How films that contain titanium compare in work function, density of states near the Fermi level and surface energy

The table below lists the work function, density of states near the Fermi level and surface energy of 6 films that contain titanium, all calculated with revPBE in SIESTA.

```
crystal          crystal structure   film  work function (eV)  DOS within 0.2 eV of the Fermi level (states/eV per atom)  surface energy (J/m²)
TiSi(010)                     Cmmm  8.3 Å                 3.2                                                        0.9                   1.13
TiZn2Ni2Au(110)               P4mm  8.4 Å                 3.9                                                        0.7                   1.57
TiVSi4(010)                   Amm2  5.2 Å                 4.2                                                        0.7                   1.84
TiMo(010)                     Cmmm  6.9 Å                 4.1                                                        1.3                   2.21
Ti2N(001)                   rutile  4.5 Å                 2.7                                                        1.1                   2.57
TiN(110)                 rock salt  5.9 Å                 2.8                                                        0.6                   2.66
```

Across the table, densities of states near the Fermi level run from 0.6 states/eV per atom for TiN(110) to 1.3 states/eV per atom for TiMo(010). Knowing the density of states near the Fermi level of a crystal here says little about its surface energy.